The table lists maximum shift of a host atom, defect formation energy and outward shift of the neighbours for 15 point defects in crystals that contain carbon. All values were obtained from SevenNet-l3i5 calculations in SevenNet.

| crystal | crystal structure | defect | max. shift of a host atom (Å) | defect formation energy (eV) | mean outward shift of neighbours (Å) |
|---|---|---|---|---|---|
| WMo4C5 | Amm2 | W-on-Mo antisite (site 1 of 2), cell of 30 atoms | 0.0 | -0.12 | -0.013 |
| ScTaC2 | R-3m | Ta-on-Sc antisite, cell of 28 atoms | 0.1 | -0.12 | -0.069 |
| TaNbC2 | R-3m | C vacancy, cell of 27 atoms | 0.1 | 0.26 | 0.096 |
| Ti3CN2 | I4/mmm | C vacancy, cell of 29 atoms | 0.1 | 0.99 | 0.100 |
| Si5Ge2C3 | C2 | Si vacancy (site 2 of 3), cell of 29 atoms | 0.7 | 1.16 | 0.518 |
| GeC | P6_3mc | Ge-on-C antisite (site 1 of 2), cell of 32 atoms | 0.4 | 1.19 | 0.292 |
| TaSi3C4 | P3m1 | Ta-on-Si antisite (site 1 of 3), cell of 32 atoms | 0.2 | 1.47 | 0.151 |
| Hf2TiCN2 | I4/mmm | C-on-N antisite, cell of 30 atoms | 0.1 | 1.65 | -0.023 |
| Si4SnC5 | R3m | Sn-on-Si antisite (site 1 of 4), cell of 40 atoms | 0.3 | 2.63 | 0.181 |
| Si2C3 | I-4m2 | C vacancy (site 4 of 4), cell of 49 atoms | 0.1 | 2.80 | -0.130 |
| Ta3CN2 | Pmm2 | Ta vacancy (site 1 of 4), cell of 23 atoms | 0.2 | 3.59 | 0.213 |
| SiC | P3m1 | C-on-Si antisite (site 1 of 5), cell of 40 atoms | 0.2 | 4.82 | -0.150 |
| C | I4/mmm | C vacancy, cell of 31 atoms | 0.2 | 4.97 | 0.158 |
| Al4C3 | R-3m | Al-on-C antisite (6-fold site), −1.5% biaxial strain in the (0001) plane, cell of 28 atoms | 0.3 | 4.98 | 0.272 |
| VSiC2 | P3m1 | Si vacancy (site 2 of 2), cell of 31 atoms | 0.6 | 5.55 | 0.313 |

With 0.518 Å, the outward shift of the neighbours of the Si vacancy in Si5Ge2C3 is the largest in the set. At the other end, the C-on-Si antisite in SiC has -0.150 Å. Crystals with a larger maximum shift of a host atom tend to have a larger outward shift of the neighbours as well. This does not hold for the C-on-Si antisite in SiC and the C vacancy in TaNbC2: the C-on-Si antisite in SiC has the larger maximum shift of a host atom (0.2 Å against 0.1 Å), but its outward shift of the neighbours is smaller (-0.150 Å against 0.096 Å). Only neutral defects are treated, and each energy refers to exchange of atoms with the pure elements.